Minimum optical phonon frequency, density of states near the Fermi level and maximum zone-centre phonon frequency without LO shift: calculated values for crystals of three elements

For 9 crystals of three elements, the minimum optical phonon frequency, density of states near the Fermi level and maximum zone-centre phonon frequency without LO shift were calculated with PBE in VASP. The results are listed in the table below.

```
crystal                min. optical phonon at Γ (cm⁻¹)  DOS within 0.2 eV of the Fermi level (states/eV per atom)  max. phonon at Γ, no LO shift (cm⁻¹)
ZnNiSe2 (R-3m)                                   65.11                                                       0.63                                195.68
Zr4CoAu (I422)                                   65.78                                                       1.28                                204.17
LiAg2Pb (Heusler)                                72.77                                                       0.25                                233.12
BaMo2As2 (I4/mmm)                                78.97                                                       0.66                                281.43
LiAg2Ge (Heusler)                                88.12                                                       0.25                                297.29
HgPd3C (Pm-3m)                                   89.24                                                       0.72                                328.69
NbAlW2 (Heusler)                                 94.30                                                       0.92                                304.86
HfTiH4 (R-3m)                                   156.82                                                       0.38                               1354.17
IrMoSi (half-Heusler)                           237.58                                                       0.75                                283.60
```

Here the density of states near the Fermi level and the minimum optical phonon frequency do not vary together in any recognizable way.